The table covers 19 crystals that contain sulfur. Its columns give the band gaps, computed with HLE17 in VASP. The geometries come from an earlier relaxation with r2SCAN. Unlike the other values, the mean atomic mass is simply worked out from the formula.

```
crystal,band gap (eV),mean atomic mass (u)
CdS (wurtzite),2.2,72.2
ZnAg2SnS4 (I-42m),1.1,66.0
W2S3O3 (C2/m),0.0,64.0
AuCSN (R3m),2.3,63.8
NbS (NiAs type),0.0,62.5
SnS2 (I-42d),2.4,60.9
SnS2 (Fd-3m),1.7,60.9
ZnCuAgSnS4 (I-4),0.7,60.5
Al2CuAuS4 (I-4),2.3,55.3
AlGaAg2S4 (I-4),2.6,55.1
MoS2 (rutile),0.0,53.4
LaAlS3 (cubic perovskite),0.5,52.4
MgCdS2 (P-4m2),3.2,50.2
AlAgS2 (I-42d),3.1,49.7
GeS2 (I-42d),3.0,45.6
Na2GaInS4 (I-4),3.0,44.8
AgCSN (R3m),3.8,41.5
Li2GaInS4 (I-4),3.3,40.8
CuCSN (R3m),3.0,30.4
```

Compare the band gap with the mean atomic mass. In most cases the crystal whose band gap is larger has the lower mean atomic mass. AuCSN is an exception. Its band gap is larger than that of MoS2 (2.3 eV against 0.0 eV). Yet its mean atomic mass is higher: 63.8 u against 53.4 u. Split the table in two. The 3 crystals that contain carbon have a mean band gap of 3.0 eV. The others have a mean of 1.8 eV.